I ran r2SCAN calculations in VASP 6.6.1 on 10 crystals that contain caesium to get their band gap and density. The table gives the results.

| crystal | structure | band gap (eV) | density (g/cm³) |
|---|---|---|---|
| CsZn4AsN2 | P4/mmm | 0.00 | 5.89 |
| CsZn2 | cubic Laves | 0.00 | 4.88 |
| CsLaPb2O6 | P4/mmm | 0.00 | 8.30 |
| Cs2AuSbCl6 | Fm-3m | 0.40 | 4.34 |
| CsKInAgBr6 | F-43m | 0.71 | 4.36 |
| CsCd4P3 | P4/mmm | 0.77 | 5.31 |
| CsNa2CuS2 | P4mm | 0.84 | 2.98 |
| Cs4HgP2 | R-3m | 1.03 | 4.15 |
| CsK3F4 | Pm-3m | 5.75 | 3.15 |
| CsNaBeF4 | P6_3 | 7.13 | 3.21 |

Where the band gap is larger, the density tends to be lower, with some exceptions. CsCd4P3 does not fit this: its band gap is larger than that of Cs2AuSbCl6 (0.77 eV against 0.40 eV), yet its density is higher (5.31 g/cm³ against 4.34 g/cm³). A further exception appears when I compare CsNaBeF4 with CsNa2CuS2. CsNaBeF4 has the larger band gap of the two, 7.13 eV against 0.84 eV, yet the density of CsNaBeF4 is higher, with 3.21 g/cm³ against 2.98 g/cm³ for CsNa2CuS2.

Some of these crystals exist only on paper, and calculations like these do not show which of them can be made.